### Calculated formation energy and density of crystals that contain iron

The following data cover 15 crystals that contain iron. Their formation energy and density were calculated with PBE, using the unnamed plane-wave code.

\begin{tabular}{lrrr}
\hline
crystal & structure & formation energy (eV/atom) & density (g/cm³) \\
\hline
Fe2NiAu & P2/m & 0.1471 & 11.5 \\
Fe4Pd3 & R-3m & 0.0421 & 9.3 \\
MnFeCoNi5 & P4/mmm & -0.0047 & 8.6 \\
FeNi6Pt & P4/mmm & -0.0719 & 10.7 \\
Fe2Ni5Rh & Pmmm & -0.0767 & 9.1 \\
FeHgPt2 & P4/mmm & -0.1041 & 16.7 \\
V6FeNi & Pm-3 & -0.1819 & 6.9 \\
Ga3Fe3Co4Ni2 & P-3m1 & -0.2103 & 8.5 \\
NbFeSb & half-Heusler & -0.3452 & 8.5 \\
LaMnFeIr2As12 & P-1 & -0.4821 & 8.3 \\
Cd3FeO4 & Fmmm & -0.8833 & 6.3 \\
Li2MnFeAs2O8 & Pmc2\_1 & -1.4696 & 4.1 \\
FeCuPt2F12 & P-1 & -1.5471 & 5.5 \\
VFeO4 & I-4m2 & -1.7814 & 4.3 \\
Cs3FeF6 & Fm-3m & -2.5832 & 4.2 \\
\hline
\end{tabular}

The formation energy ranges from -2.5832 eV/atom for Cs3FeF6 to 0.1471 eV/atom for Fe2NiAu. There is a general tendency for a higher density to be accompanied by a higher formation energy. The tendency does not hold for FeHgPt2 and Fe4Pd3. Here the crystal with the higher density, FeHgPt2 (16.7 g/cm³ against 9.3 g/cm³), has the lower formation energy (-0.1041 eV/atom against 0.0421 eV/atom). The comparison of NbFeSb with V6FeNi gives a further exception. The density is 8.5 g/cm³ for NbFeSb and 6.9 g/cm³ for V6FeNi, so NbFeSb has the higher density, yet its formation energy of -0.3452 eV/atom is lower than the value of -0.1819 eV/atom for V6FeNi.